We compute the mean nearest-neighbour distance and formation energy of 9 crystals of four elements with LDA, using SIESTA 5.4.2, and collect the results in the table below. We derive the mean atomic mass from each formula, independently of the calculations.

| crystal | structure | mean nearest-neighbour distance (Å) | mean atomic mass (u) | formation energy (eV/atom) |
|---|---|---|---|---|
| In4SbAsN2 | Pmm2 | 2.3401 | 85.5 | 0.018 |
| GeSb2Te2Se2 | I-4m2 | 2.8744 | 104.2 | −0.033 |
| AlGaIn4Sb6 | Cm | 2.7300 | 107.2 | −0.100 |
| Zn3Hg3Te5Se | P3m1 | 2.6652 | 126.2 | −0.153 |
| Ni3IrSi3Ge | Pm | 2.3037 | 65.6 | −0.562 |
| NaAl2AgSe4 | I-4 | 2.4555 | 62.6 | −0.798 |
| Al4NiIr2Ru | Cmmm | 2.5184 | 81.5 | −0.851 |
| Ti4VCN4 | R3m | 2.0790 | 31.0 | −2.024 |
| Sr2ZrHfO6 | I4/m | 2.1535 | 54.1 | −3.857 |

The mean nearest-neighbour distance and the mean atomic mass follow a common trend: where the mean nearest-neighbour distance is larger, the mean atomic mass is usually higher too. GeSb2Te2Se2 and Zn3Hg3Te5Se illustrate a departure: the mean nearest-neighbour distance is 2.8744 Å for GeSb2Te2Se2 and 2.6652 Å for Zn3Hg3Te5Se, but the mean atomic mass of GeSb2Te2Se2 (104.2 u) is lower than that of Zn3Hg3Te5Se (126.2 u).